Calculated band gaps of crystals that contain sulfur

I run PBE calculations in Quantum ESPRESSO for 12 crystals that contain sulfur, and the table shows the resulting band gaps. I relaxed the crystal structures beforehand with r2SCAN, a different method from the one behind these values. I include the mean atomic mass for comparison, but it comes straight from the formula, not from the calculations.

```
crystal,band gap (eV),mean atomic mass (u)
TaNbS5 (P2_1/m),0.91,62.02
GeSnSeS (R3m),0.33,75.59
NaMoSO (R3m),0.00,41.75
TaNbS5 (I4mm),0.00,62.02
CsCuS2 (Cmcm),0.97,65.14
Ge2SnS2O4 (P1),1.78,43.57
NaS4I (I4_1/amd),0.00,46.35
Pb6SeS5 (C2/m),0.42,123.54
K2Hg3Ge2S8 (C2),1.49,72.11
Rb2Li2SeS (P4mm),2.59,49.31
RbCuS2 (Cmcm),0.90,53.28
CsRbCu2S4 (Amm2),0.87,59.21
```

Between the band gap and the mean atomic mass, this table shows no clear relation. The crystals that contain rubidium (3 of them) have a mean band gap of 1.45 eV, the others one of 0.66 eV.